## Crystals that contain germanium: mean nearest-neighbour distances

I calculated the mean nearest-neighbour distances of 9 crystals that contain germanium with PBEsol, using GPAW 26.7.0, and the table lists the results. Unlike the other columns, the mean atomic mass comes from the formula and not from any calculation.

<table>
<tr><th>crystal</th><th>mean atomic mass (u)</th><th>mean nearest-neighbour distance (Å)</th></tr>
<tr><td>ZrSi4Ge2C3 (P3m1)</td><td>38.49</td><td>2.0927</td></tr>
<tr><td>HfWGeSnO8 (Imm2)</td><td>56.81</td><td>1.9770</td></tr>
<tr><td>GeSnS2 (Cm)</td><td>63.86</td><td>2.6466</td></tr>
<tr><td>PtGeO2 (R-3m)</td><td>74.93</td><td>2.0297</td></tr>
<tr><td>Zr4SiGe7 (Cm)</td><td>75.12</td><td>2.6623</td></tr>
<tr><td>Nb2MnGe (Ama2)</td><td>78.34</td><td>2.5006</td></tr>
<tr><td>Ge6Te2Se3S (Pm)</td><td>80.00</td><td>2.6879</td></tr>
<tr><td>NiIrSiGe (Pm)</td><td>87.91</td><td>2.3707</td></tr>
<tr><td>Ge2Sn3Pb (Imm2)</td><td>118.10</td><td>2.6931</td></tr>
</table>

I see a general tendency for the mean atomic mass to be higher in crystals whose mean nearest-neighbour distance is larger. The tendency does not hold for Zr4SiGe7 and NiIrSiGe: with 2.6623 Å the mean nearest-neighbour distance of Zr4SiGe7 is larger than the 2.3707 Å of NiIrSiGe, while the mean atomic mass of Zr4SiGe7, 75.12 u, is lower than that of NiIrSiGe, 87.91 u. The mean nearest-neighbour distance hardly differs between Ge6Te2Se3S (2.6879 Å) and Ge2Sn3Pb (2.6931 Å), yet the mean atomic mass does: 80.00 u against 118.10 u.